# Computed minimum direct gap, lattice parameter a and formation energy for crystals of space group P3m1 that contain selenium

This brief records the minimum direct gap, lattice parameter a and formation energy calculated for 9 crystals of space group P3m1 that contain selenium. All values came from PBE+D3(BJ) calculations run in VASP.

```
crystal     minimum direct gap (eV)  a (Å)  formation energy (eV/atom)
Mo2Te3Se                      0.921  3.440                       −0.35
Sn5Se9S                       0.756  3.824                       −0.38
WMo3Te4Se4                    0.900  3.385                       −0.41
Ga7InSe7S                     0.766  3.777                       −0.55
TiSn3Se6S2                    0.389  3.730                       −0.57
Zn4TeSe2S                     0.403  4.021                       −0.60
W4Se7S                        1.109  3.264                       −0.60
ZrHf2Se5S                     0.892  3.706                       −1.39
Zr2HfSeS5                     0.997  3.640                       −1.62
```

Across the table, the lattice parameter a ranged from 3.264 Å for W4Se7S to 4.021 Å for Zn4TeSe2S. In general, the lattice parameter a was smaller where the minimum direct gap was larger. Against this, Sn5Se9S had a larger minimum direct gap than TiSn3Se6S2 (0.756 eV and 0.389 eV), while its lattice parameter a was larger (3.824 Å and 3.730 Å).